Calculated elastic constant C12, elastic constant C44 and maximum zone-centre phonon frequency without LO shift for crystals that contain germanium

Scope: 14 crystals that contain germanium. Quantities: elastic constant C12, elastic constant C44 and maximum zone-centre phonon frequency without LO shift. All were calculated with PET-OMat-S in UPET.

```
crystal        structure  C12 (GPa)  C44 (GPa)  max. phonon at Γ, no LO shift (cm⁻¹)
GeSnC3               R3m     170.40         57                                1039.8
Si4Ge2SnC3         I-4m2      66.76         97                                 618.5
Co2NiGe6           P-3m1     102.50         40                                 254.3
CdNi2Au2Ge         P-6m2     123.97          8                                 226.4
Si4Ge5Sn             I-4      34.29         57                                 386.9
Hf4AlGeC2          P-6m2      85.54        105                                 585.3
AlCo2Ge2           P-3m1      84.50         57                                 341.6
TaIrGe      half-Heusler     178.03         69                                 192.3
Si7Ge4C3             R3m      46.77         51                                 785.1
Ni2Ru2SiGe          P4mm     228.17         54                                 401.9
Os4Si3Ge              R3     150.67         61                                 460.0
TiAgGe             P-62m      83.38         66                                 225.7
GeSn5N8              I-4      84.27         76                                 720.9
WMoGe                R3m      91.33         56                                 250.2
```

The elastic constant C44 ranges from 8 GPa for CdNi2Au2Ge to 105 GPa for Hf4AlGeC2. Knowing the elastic constant C12 of a crystal in this table does not help predict its elastic constant C44.

For crystals that contain nickel (3 of them), the average elastic constant C44 is 34 GPa. For the others it is 68 GPa. Compare Hf4AlGeC2 and AlCo2Ge2. Elastic constant C12: 85.54 GPa and 84.50 GPa, almost equal. Elastic constant C44: 105 GPa and 57 GPa, clearly apart.